Manganese-doped crystals, distance to the site's neighbours, change in volume per atom and gap between filled and empty levels

I calculated the distance to the site's neighbours, change in volume per atom and gap between filled and empty levels of 9 manganese-doped crystals with PBEsol in Quantum ESPRESSO, and the table below lists the results.

```
crystal   crystal structure                      defect  mean distance to neighbours (Å)  change in volume (%)  gap between filled and empty levels (eV)
GaN                wurtzite  Mn-doped, cell of 36 atoms                           1.9602                  0.20                                       0.0
SrTiO3     cubic perovskite  Mn-doped, cell of 40 atoms                           1.9032                 -1.18                                       1.5
CrFeO3                  R32  Mn-doped, cell of 40 atoms                           1.9517                 -0.13                                       0.0
PbS               rock salt  Mn-doped, cell of 32 atoms                           2.6997                 -1.98                                       0.1
Ru4Si3Ge                 R3  Mn-doped, cell of 32 atoms                           2.6616                 -0.76                                       0.0
ZnPtF6                  R-3  Mn-doped, cell of 32 atoms                           2.0025                  2.09                                       0.6
Cd5Te4Se                R3m  Mn-doped, cell of 30 atoms                           2.6150                 -1.01                                       0.4
MoSi2                P6_222  Mn-doped, cell of 27 atoms                           2.5594                 -1.20                                       0.0
ScAlO3                   R3  Mn-doped, cell of 40 atoms                           2.0514                 -0.48                                       0.7
```

Mean gap between filled and empty levels: 0.7 eV over the 3 crystals that contain oxygen, 0.2 eV over the rest. I see no clear relation between the gap between filled and empty levels and the distance to the site's neighbours in this table.